Values of surface energy and minimum direct gap for films that contain lead

Listed here are 19 films that contain lead together with their surface energy and minimum direct gap. All values were obtained from PBE calculations carried out in VASP.

\begin{tabular}{lrrrr}
\hline
crystal & crystal structure & film & surface energy (J/m²) & minimum direct gap (eV) \\
\hline
Sn4PbTe5(110) & I4/mmm & 12.9 Å & 0.089 & 0.61 \\
PbS(001) & rock salt & 12.1 Å & 0.139 & 1.37 \\
PbSe(001) & rock salt & 12.4 Å & 0.154 & 1.04 \\
Pb5TeS4(11-20) & R-3m & 4.3 Å & 0.161 & 1.67 \\
SnPb4Se3S2(11-20) & R-3m & 4.3 Å & 0.163 & 1.44 \\
Pb5SeS4(010) & C2/m & 4.3 Å & 0.173 & 1.82 \\
SnPb4Te2Se3(11-20) & R3m & 8.9 Å & 0.209 & 1.03 \\
SnPb4Se5(11-20) & R-3m & 8.7 Å & 0.235 & 0.98 \\
Pb5Se3S2(110) & C2/m & 16.4 Å & 0.304 & 0.94 \\
Sn2PbS3(10-10) & P-3m1 & 3.6 Å & 0.339 & 0.58 \\
YPbPSe(110) & P4/mmm & 5.9 Å & 0.341 & 0.83 \\
SnPbTeSe(11-20) & R3m & 6.7 Å & 0.342 & 0.78 \\
Sn2Pb3SeS4(11-20) & R3m & 6.4 Å & 0.367 & 0.64 \\
SnPb4SeS4(100) & I4mm & 6.4 Å & 0.381 & 0.98 \\
SiPb(11-20) & wurtzite & 4.4 Å & 0.477 & 0.46 \\
PbSbClO2(100) & Cmcm & 8.5 Å & 0.513 & 1.35 \\
ZrTiPb2O6(010) & Amm2 & 12.0 Å & 0.619 & 2.54 \\
SrZrTiPbO6(100) & I-4 & 5.7 Å & 0.665 & 3.30 \\
BaSn2PbO6(100) & I-42m & 5.8 Å & 0.667 & 2.05 \\
\hline
\end{tabular}

The largest minimum direct gap belongs to SrZrTiPbO6(100) (3.30 eV), the smallest to SiPb(11-20) (0.46 eV). For the crystals listed, the minimum direct gap varies without any clear dependence on the surface energy.

In terms of surface energy, SrZrTiPbO6(100) (0.665 J/m²) and BaSn2PbO6(100) (0.667 J/m²) are almost indistinguishable. Their minimum direct gap, however, is 3.30 eV and 2.05 eV respectively. A mean minimum direct gap of 2.31 eV is found for the 4 crystals that contain oxygen, against 1.01 eV for all others in the table.